For 15 point defects in crystals that contain hafnium we calculated the outward shift of the neighbours, maximum shift of a host atom and density of states near the Fermi level with r2SCAN in VASP, and the results are in the table below.

```
crystal     crystal structure                                             defect  mean outward shift of neighbours (Å)  max. shift of a host atom (Å)  DOS within 0.4 eV of the Fermi level (states/eV per atom)
ZrHf3C2N2                P4mm         Hf vacancy (site 3 of 3), cell of 31 atoms                                  0.12                          0.131                                                       0.16
Hf4C3N                  Pm-3m                        C vacancy, cell of 31 atoms                                  0.08                          0.088                                                       0.18
HfZn2             cubic Laves                Zn-on-Hf antisite, cell of 24 atoms                                  0.00                          0.129                                                       0.66
Hf2TiCN2                 P3m1         Hf vacancy (next to 6 N), cell of 23 atoms                                  0.12                          0.121                                                       0.19
Hf2SnC               P6_3/mmc                       Hf vacancy, cell of 31 atoms                                  0.11                          0.107                                                       0.29
HfIr3              Cu3Au type                       Hf vacancy, cell of 31 atoms                                 −0.08                          0.079                                                       0.83
HfAu2                  I4/mmm                Au-on-Hf antisite, cell of 27 atoms                                  0.03                          0.062                                                       0.29
HfB2                   P6/mmm                        B vacancy, cell of 23 atoms                                  0.04                          0.041                                                       0.22
Hf4CN3                   R-3m         Hf vacancy (next to 6 N), cell of 31 atoms                                  0.11                          0.113                                                       0.22
HfTi2TaSi8                 Pm  Ti-on-Si antisite (site 6 of 8), cell of 24 atoms                                  0.02                          0.222                                                       0.35
HfH2                   I4/mmm                        H vacancy, cell of 47 atoms                                 −0.03                          0.050                                                       0.19
ZrHf2CN2                P-3m1                Zr-on-Hf antisite, cell of 24 atoms                                  0.03                          0.034                                                       0.27
HfTaC2                   R-3m                       Ta vacancy, cell of 31 atoms                                  0.07                          0.075                                                       0.19
HfTiMo2N2                  Pm                Mo-on-Hf antisite, cell of 24 atoms                                 −0.03                          0.060                                                       0.49
ZrHf3N4                 Pm-3m         N vacancy (next to 6 Hf), cell of 31 atoms                                 −0.04                          0.045                                                       0.30
```

In terms of density of states near the Fermi level, the Hf vacancy in ZrHf3C2N2 sits at the low end with 0.16 states/eV per atom and the Hf vacancy in HfIr3 at the high end with 0.83 states/eV per atom. On the whole, the outward shift of the neighbours and the density of states near the Fermi level move in opposite directions: a larger outward shift of the neighbours tends to come with a lower density of states near the Fermi level. The trend breaks for the Hf vacancy in Hf2SnC and the H vacancy in HfH2. The Hf vacancy in Hf2SnC has an outward shift of the neighbours of 0.11 Å and the H vacancy in HfH2 one of −0.03 Å, yet the density of states near the Fermi level is 0.29 states/eV per atom for the Hf vacancy in Hf2SnC and 0.19 states/eV per atom for the H vacancy in HfH2, so higher for the Hf vacancy in Hf2SnC. Crystals that contain carbon (7 of them) have a mean density of states near the Fermi level of 0.21 states/eV per atom, compared with 0.42 states/eV per atom for the others.